Calculated values only: volume per atom and density of 14 crystals that contain tin, obtained with VASP 6.6.1 at the PBE level. The mean atomic mass is not a calculated result. It follows directly from the formula.

| crystal | mean atomic mass (u) | volume per atom (Å³) | density (g/cm³) |
|---|---|---|---|
| Li6Sn (Im-3m) | 22.9 | 22.2 | 1.72 |
| TiSnS4 (F-43m) | 49.1 | 18.0 | 4.53 |
| MgSn2N2 (R-3m) | 57.9 | 26.5 | 3.63 |
| Sn2H3Br (P3m1) | 53.4 | 31.5 | 2.82 |
| Ga2SnSe (Cm) | 84.3 | 25.5 | 5.48 |
| Nb2SnTe3 (R-3m) | 114.6 | 31.8 | 5.99 |
| VSn (R-3m) | 84.8 | 18.3 | 7.71 |
| Sn2Te (Cm) | 121.7 | 32.3 | 6.26 |
| ZnSnP2 (I-42d) | 61.5 | 23.2 | 4.39 |
| CdSn5O (P4/mmm) | 103.1 | 33.6 | 5.10 |
| SnO2 (Cm) | 50.2 | 14.2 | 5.88 |
| GeSn3Se (R3m) | 101.5 | 34.3 | 4.92 |
| Sn2TeSe (P4/mmm) | 111.0 | 30.4 | 6.05 |
| SnF3 (R-3) | 43.9 | 18.6 | 3.93 |

- Sorting by density puts the crystals roughly, but not strictly, in order of rising mean atomic mass.
- Not every pair fits. TiSnS4 has 4.53 g/cm³ for the density and MgSn2N2 has 3.63 g/cm³, but the mean atomic mass of TiSnS4 (49.1 u) is lower than that of MgSn2N2 (57.9 u).
- Volume per atom of MgSn2N2 is 26.5 Å³, against 18.0 Å³ for TiSnS4. That is why MgSn2N2 is the less dense of the two even with heavier atoms. Density is mean atomic mass over volume per atom.
- Here too the tendency breaks down. With 7.71 g/cm³, VSn has a higher density than Nb2SnTe3 (5.99 g/cm³). Its mean atomic mass of 84.8 u is nonetheless lower than the 114.6 u found for Nb2SnTe3.
- Why Nb2SnTe3 is less dense than VSn despite heavier atoms: more room per atom. Each atom takes 31.8 Å³ in Nb2SnTe3 and 18.3 Å³ in VSn. With density equal to mean atomic mass over volume per atom, this is the reason.
- The density hardly separates Nb2SnTe3 (5.99 g/cm³) from SnO2 (5.88 g/cm³), yet the mean atomic mass does: 114.6 u against 50.2 u.